## A table of point defects in crystals that contain lead with distance to the site's neighbours and change in volume per atom

The distance to the site's neighbours and change in volume per atom below are computed values. We got them with rev-vdW-DF2 in VASP, for 9 point defects in crystals that contain lead.

| crystal | crystal structure | defect | mean distance to neighbours (Å) | change in volume (%) |
|---|---|---|---|---|
| PbSe | rock salt | 25% I | 3.2281 | 7.2 |
| MgPb2O3 | P4mm | 8.33% As | 2.6013 | 5.6 |
| Sc2Pb2Se5 | P-3m1 | I-doped, cell of 36 atoms | 2.9548 | 0.9 |
| PbI2 | P6_3mc | 12.5% Bi | 3.2052 | 0.6 |
| PbSb2Te4 | R-3m | Br-doped, cell of 28 atoms | 3.0669 | 0.5 |
| SnPbTe2 | Amm2 | Ga-doped, cell of 24 atoms | 3.0739 | −1.2 |
| ZnPbS2 | R3m | F-doped, cell of 28 atoms | 2.2669 | −1.3 |
| Sn2PbO3 | P4/nmm | In-doped, cell of 24 atoms | 2.3034 | −1.6 |
| Sn5PbO6 | P4mm | 20% Bi | 2.2786 | −2.3 |

Put the distance to the site's neighbours next to the change in volume per atom. Mostly, when one goes up, so does the other. The trend isn't perfect. Compare Ga-doped SnPbTe2 with MgPb2O3 with 8.33% As. Distance to the site's neighbours: 3.0739 Å and 2.6013 Å. Change in volume per atom: −1.2 % and 5.6 %. So Ga-doped SnPbTe2 has the larger distance to the site's neighbours, but its change in volume per atom is smaller. The distance to the site's neighbours of PbSe with 25% I is 3.2281 Å. For PbI2 with 12.5% Bi it's 3.2052 Å. Almost the same. But the change in volume per atom is 7.2 % for one and 0.6 % for the other. For the distance to the site's neighbours, the two ends are PbSe with 25% I at 3.2281 Å and F-doped ZnPbS2 at 2.2669 Å. Now group them. Crystals that contain oxygen: 3 of them, mean distance to the site's neighbours 2.3944 Å. All the others: mean distance to the site's neighbours 2.9660 Å.